Calculated values of minimum optical phonon frequency, maximum zone-centre phonon frequency without LO shift, volume per atom and band gap for crystals of space group Cm

For 7 crystals of space group Cm, we calculated the minimum optical phonon frequency, maximum zone-centre phonon frequency without LO shift, volume per atom and band gap with PBE, using VASP. The results are given below.

```
crystal      min. optical phonon at Γ (cm⁻¹)  max. phonon at Γ, no LO shift (cm⁻¹)  volume per atom (Å³)  band gap (eV)
Ge2BiSbTe5                               -53                                   161                  33.1            0.4
Sb2Te2Se                                  32                                   176                  32.8            0.2
CuAg2TeS3Cl                               33                                   333                  23.9            1.0
LiSbSe2                                   36                                   219                  24.5            0.2
Lu3GaO6                                   56                                   666                  13.8            3.0
Ga3SbAsP                                  63                                   333                  24.8            0.0
Al5GaAs4P2                                78                                   403                  22.6            1.4
```

Ge2BiSbTe5 has the largest volume per atom in the table, and Lu3GaO6 has the smallest volume per atom. A higher maximum zone-centre phonon frequency without LO shift is, in most cases, accompanied by a smaller volume per atom.

Ga3SbAsP departs from this trend. Its maximum zone-centre phonon frequency without LO shift is higher than that of LiSbSe2 (333 cm⁻¹ against 219 cm⁻¹), yet its volume per atom is larger (24.8 Å³ against 24.5 Å³). The mean volume per atom is 28.8 Å³ among the 4 crystals that contain antimony and 20.1 Å³ among the rest. PBE usually gives band gaps smaller than measured values. Negative entries in the table denote imaginary phonon frequencies, which indicate that the structure is not stable in this form.